Effective electron mass and band gap of crystals that contain phosphorus

Calculated values of the effective electron mass and band gap follow for 10 crystals that contain phosphorus. The method is PBE, and the program is Quantum ESPRESSO. The structures used here are those relaxed with PBEsol. The mean atomic mass requires no calculation beyond the formula.

| crystal | structure | electron mass (mₑ) | band gap (eV) | mean atomic mass (u) |
|---|---|---|---|---|
| AlBP2 | P-4m2 | 0.36 | 0.5 | 24.9 |
| AlGaAsP | Pmm2 | 0.31 | 1.2 | 50.7 |
| ScGaP2O8 | P-4 | 0.70 | 5.1 | 25.4 |
| BaLiP | P-62m | 0.38 | 0.8 | 58.4 |
| Li6AsPO8 | Pm | 0.76 | 4.8 | 17.2 |
| Al4InP5 | R3m | 0.35 | 1.1 | 37.8 |
| GaB3P2N2 | P3m1 | 0.35 | 0.6 | 24.0 |
| Sc2AlGa3PN5 | P3 | 0.46 | 2.4 | 35.6 |
| B3PN2 | Cm | 0.50 | 1.2 | 15.2 |
| Al2PN | Cm | 0.25 | 0.4 | 24.7 |

In the table, Li6AsPO8 has the largest effective electron mass, at 0.76 mₑ, and Al2PN has the smallest effective electron mass, at 0.25 mₑ. In most cases, a crystal whose effective electron mass is larger also has a larger band gap. Compare AlBP2 with AlGaAsP: the effective electron mass is 0.36 mₑ and 0.31 mₑ, so AlBP2 has the larger effective electron mass. The band gap of AlBP2 (0.5 eV) is nevertheless smaller than that of AlGaAsP (1.2 eV). For the 5 crystals that contain aluminium, the effective electron mass averages 0.35 mₑ, compared with 0.54 mₑ for all others. With PBE, calculated band gaps are as a rule smaller than the measured values. These results do not establish that each crystal can be made. Some of the structures exist only on paper.